**Table: minimum direct gap, electron affinity and ionisation energy for films with (010) faces**

Below are 10 films with (010) faces with their minimum direct gap, electron affinity and ionisation energy. The values were calculated with HSE06, using VASP. The structures used here were relaxed beforehand with r2SCAN.

| crystal | crystal structure | film | minimum direct gap (eV) | electron affinity (eV) | ionisation energy (eV) |
|---|---|---|---|---|---|
| YScInN3(010) | Imm2 | 7.0 Å | 2.523 | 2.091 | 4.344 |
| ScTaO4(010) | P-1 | 10.2 Å | 3.400 | 1.174 | 4.574 |
| In3SbP2(010) | Imm2 | 19.3 Å | 0.989 | 3.949 | 4.939 |
| AlIn2SbP2(010) | Imm2 | 10.7 Å | 1.300 | 3.950 | 4.996 |
| Pb4Te2SeS(010) | C2/m | 8.8 Å | 1.703 | 3.432 | 5.081 |
| GaIn2SbAs2(010) | Cm | 8.6 Å | 1.557 | 3.579 | 5.137 |
| Sn2Te5(010) | C2/m | 4.3 Å | 1.669 | 3.691 | 5.298 |
| Al2GaInSb4(010) | Cm | 4.4 Å | 2.013 | 3.569 | 5.403 |
| Mg5ZnO6(010) | Cmmm | 12.7 Å | 4.930 | 1.545 | 5.473 |
| In3SbAsP(010) | Cm | 4.4 Å | 2.245 | 3.281 | 5.482 |

The ionisation energy ranges from 4.344 eV for YScInN3(010) to 5.482 eV for In3SbAsP(010). For this set, the ionisation energy and the minimum direct gap appear unrelated. Mg5ZnO6(010) and In3SbAsP(010) have nearly the same ionisation energy (5.473 eV and 5.482 eV) but clearly different minimum direct gaps (4.930 eV and 2.245 eV).